We calculated the density and volume per atom of 9 crystals of space group R-3m. The method was PBE, and the program was VASP. The results are in the table. The mean atomic mass in the table followed directly from each formula.

```
crystal,density (g/cm³),volume per atom (Å³),mean atomic mass (u)
CuAu,14.1,15.3,130
NaAu,6.8,27.0,110
KLa,3.2,46.1,89
Rb,1.5,95.4,85
LuY3O2,5.6,23.3,79
Hg2H3F,7.7,15.1,71
InP2,4.2,23.5,59
KZn2,2.9,32.8,57
SiP5,3.0,16.7,30
```

We saw a tendency in the table. Where the volume per atom was larger, the density was mostly lower. Compare NaAu with SiP5. The volume per atom of NaAu was 27.0 Å³, that of SiP5 was 16.7 Å³. The density came to 6.8 g/cm³ and 3.0 g/cm³. So the density of NaAu was higher, against the tendency. The mean atomic mass of NaAu was 110 u. For SiP5 it was 30 u. That difference explained the result. NaAu had the larger volume per atom but was still the denser of the two, because density is mass per atom over volume per atom. Volumes from PBE are usually slightly above measured ones, which makes densities slightly low.